Here you'll find 18 films that contain selenium. For each, the ionisation energy and minimum direct gap were calculated with PBE+D3(BJ) in GPAW 26.7.0. Before these calculations, all structures had been relaxed with PBEsol.

```
crystal           crystal structure                     film  ionisation energy (eV)  minimum direct gap (eV)
BeCdSeS(11-20)                  R3m                    3.9 Å                    6.20                    2.996
MgZnSe2(11-20)                  R3m                    4.1 Å                    6.10                    2.974
BeSe(110)               zinc blende                   10.9 Å                    5.93                    2.932
MgSe(10-10)                wurtzite                    7.3 Å                    6.29                    2.799
Zn2TeSe(10-10)                    –   7 Å, Se at the surface                    5.66                    1.893
Cd2SeS(11-20)                   R3m                    8.4 Å                    5.86                    1.624
ZnCdTeSe(11-20)                P3m1                    8.5 Å                    5.44                    1.619
ZnCdSeS(11-20)                  R3m                   12.0 Å                    5.65                    1.533
Zn3TeSe2(110)                     –  12 Å, Te at the surface                    5.04                    1.442
ZnHgSe2(11-20)                 P3m1                    8.3 Å                    5.62                    1.311
MgHg2SeS2(11-20)               P3m1                    8.4 Å                    5.74                    1.310
Sb4Te5Se(010)                    Cm                    4.2 Å                    4.53                    1.283
BiSb3Te5Se(010)                  Cm                    4.3 Å                    4.50                    1.251
GaCuSe2(110)                  I-42d                    7.9 Å                    5.11                    1.163
GaAgTeSe(11-20)                P3m1                    9.6 Å                    5.24                    0.905
InAgSe2(11-20)                 P3m1                    8.6 Å                    5.49                    0.847
Cd4TeSe3(10-10)                   –  15 Å, Te at the surface                    5.03                    0.689
InCuSe2(110)                  I-42d                   12.2 Å                    4.94                    0.479
```

The highest ionisation energy in the table belongs to MgSe(10-10), at 6.29 eV, and the lowest ionisation energy belongs to BiSb3Te5Se(010), at 4.50 eV. There is a general tendency here: the ionisation energy is mostly higher where the minimum direct gap is larger. Compare ZnCdTeSe(11-20) with MgHg2SeS2(11-20). Although the minimum direct gap of ZnCdTeSe(11-20) is larger (1.619 eV against 1.310 eV), its ionisation energy is lower, at 5.44 eV against 5.74 eV. On average, the ionisation energy is 6.04 eV for the 3 crystals that contain magnesium and 5.35 eV for the rest.